Films with (100) faces: electron affinity, band gap and ionisation energy

The table lists the electron affinity, band gap and ionisation energy of 9 films with (100) faces, all calculated with PBE+D4 in CP2K. The crystal structures had been relaxed beforehand with PBEsol.

| crystal | crystal structure | film | electron affinity (eV) | band gap (eV) | ionisation energy (eV) |
|---|---|---|---|---|---|
| GaIn2As2N(100) | Imm2 | 5.8 Å | 4.182 | 0.7 | 4.856 |
| Cd3Hg2Te5(100) | I-4m2 | 6.9 Å | 3.689 | 1.3 | 4.997 |
| MgZn2Te2Se(100) | Imm2 | 6.4 Å | 3.435 | 1.7 | 5.162 |
| Ga2O3(100) | C2/m | 11.9 Å | 4.775 | 2.2 | 7.018 |
| Zn3SeS2(100) | Imm2 | 5.8 Å | 3.595 | 2.3 | 5.870 |
| MgH2(100) | rutile | 20.1 Å | 3.014 | 3.2 | 6.260 |
| CsSrBr3(100) | Pnma | 12.6 Å | 2.466 | 4.1 | 6.601 |
| CsCNO(100) | Pnma | 11.7 Å | 1.323 | 4.4 | 5.769 |
| SiO2(100) | Pna2_1 | 5.1 Å | 1.895 | 6.8 | 8.653 |

On the whole, the electron affinity is smaller where the band gap is larger. An exception is Ga2O3(100): its band gap is larger than that of Cd3Hg2Te5(100) (2.2 eV against 1.3 eV), yet its electron affinity is larger (4.775 eV against 3.689 eV). The largest electron affinity belongs to Ga2O3(100) (4.775 eV) and the smallest to CsCNO(100) (1.323 eV).